**Table of volume per atom, Fermi velocity and density of states near the Fermi level for crystals of space group P4/mmm**

For 11 crystals of space group P4/mmm, the volume per atom, Fermi velocity and density of states near the Fermi level were calculated with WC using GPAW. The values are given below. The mean atomic mass in the table is not a result of the calculations but follows directly from the formula.

| crystal | volume per atom (Å³) | mean Fermi velocity (×10⁵ m/s) | mean atomic mass (u) | DOS within 0.2 eV of the Fermi level (states/eV per atom) |
|---|---|---|---|---|
| Zr2NiAg | 17.467 | 3.830 | 87 | 1.13 |
| CaNiO2 | 11.162 | 2.437 | 33 | 0.58 |
| In2SbP | 24.114 | 7.581 | 96 | 0.57 |
| NbCo2Pt | 12.974 | 3.045 | 101 | 0.54 |
| GaAlAs2 | 18.591 | 6.771 | 62 | 0.50 |
| TaVC2 | 10.093 | 5.234 | 64 | 0.50 |
| NbMoC2 | 10.599 | 6.807 | 53 | 0.46 |
| ZrMoC2 | 11.305 | 6.272 | 53 | 0.42 |
| LiBi | 23.408 | 13.005 | 108 | 0.32 |
| LiSb | 21.205 | 13.119 | 64 | 0.29 |
| LiAs | 15.994 | 13.330 | 41 | 0.25 |

Where a crystal has a higher density of states near the Fermi level than another, its Fermi velocity is in most cases lower. An exception is found for In2SbP and ZrMoC2: In2SbP has the higher density of states near the Fermi level of the two (0.57 states/eV per atom against 0.42 states/eV per atom), yet its Fermi velocity is higher (7.581 ×10⁵ m/s against 6.272 ×10⁵ m/s).

Similar density of states near the Fermi level does not mean similar Fermi velocity here: CaNiO2 and In2SbP are at 0.58 states/eV per atom and 0.57 states/eV per atom in density of states near the Fermi level, but at 2.437 ×10⁵ m/s and 7.581 ×10⁵ m/s in Fermi velocity. When only the 3 crystals that contain lithium are considered, the mean density of states near the Fermi level is 0.29 states/eV per atom. The rest average 0.59 states/eV per atom. In terms of density of states near the Fermi level, Zr2NiAg comes out on top with 1.13 states/eV per atom, and LiAs at the bottom with 0.25 states/eV per atom.